Point defects in crystals that contain phosphorus: calculated defect formation energy and maximum gap near the Fermi level

For 15 point defects in crystals that contain phosphorus I computed the defect formation energy and maximum gap near the Fermi level with PBE. The calculations were carried out in ABINIT 10.8.3, and the table summarizes the results.

\begin{tabular}{lrrrr}
\hline
crystal & crystal structure & defect & defect formation energy (eV) & max. gap near the Fermi level (eV) \\
\hline
GaInP2 & R3m & Ga-on-In antisite, cell of 28 atoms & -0.501 & 0.6 \\
GaAlP2 & R3m & Al-on-Ga antisite, cell of 28 atoms & -0.411 & 1.6 \\
Al3GaP4 & P-43m & P vacancy, cell of 31 atoms & 4.081 & 1.0 \\
B6P & R-3m & P vacancy, cell of 27 atoms & 6.352 & 0.3 \\
Ga2AsP & P-4m2 & P-on-As antisite, cell of 32 atoms & -0.171 & 0.8 \\
Ga5As3P2 & I-4m2 & As vacancy (site 1 of 2), cell of 29 atoms & 3.113 & 0.7 \\
Ga4AsP3 & Amm2 & P vacancy (site 1 of 2), cell of 31 atoms & 3.096 & 0.4 \\
AlGaInP3 & P3m1 & Ga-on-Al antisite, cell of 24 atoms & 0.430 & 1.0 \\
GaP & R-3m & Ga-on-P antisite, cell of 28 atoms & 1.143 & 0.4 \\
NbPO5 & P4/nmm & P vacancy, cell of 27 atoms & 15.472 & 2.2 \\
Al5GaAs5P & Pm & Ga-on-Al antisite (site 1 of 5), cell of 24 atoms & 0.332 & 1.4 \\
BaSr2P2O8 & R-3m & P vacancy, cell of 25 atoms & 12.873 & 0.5 \\
Al5GaAs4P2 & Cm & As interstitial, cell of 37 atoms & 3.414 & 0.6 \\
AlGa5P6 & Cm & Cu interstitial, cell of 25 atoms & 1.966 & 0.6 \\
Al3Ga2InP6 & P31m & Al vacancy, cell of 35 atoms & 4.905 & 1.3 \\
\hline
\end{tabular}

The maximum gaps near the Fermi level and defect formation energies in the table do not vary together in any evident manner. Of the crystals in the table, 12 contain gallium. Their defect formation energy averages 1.783 eV, against 11.566 eV for all others.

The defects considered here carry no charge. Their energies are referenced to the pure elements, with which atoms are exchanged.